Calculated effective hole mass and mean nearest-neighbour distance of crystals of space group R-3

Calculated effective hole mass and mean nearest-neighbour distance are tabulated for 9 crystals of space group R-3. Calculations were done with PBE in CP2K 2026.2.

```
crystal    hole mass (mₑ)  mean nearest-neighbour distance (Å)
K6InAuS4             2.51                                2.832
La4Zr3O12            1.15                                2.158
Y6MoO12              2.32                                2.109
YAlO3                1.77                                1.985
ZrTiZn2O6            2.03                                1.983
TiZnO3               1.46                                1.914
SnPbB2O6             1.87                                1.583
SiPbB2O6             1.53                                1.553
MgHfB2O6             2.03                                1.539
```

In this table, the effective hole mass does not follow the mean nearest-neighbour distance in any clear way. The mean nearest-neighbour distance ranges from 1.539 Å for MgHfB2O6 to 2.832 Å for K6InAuS4.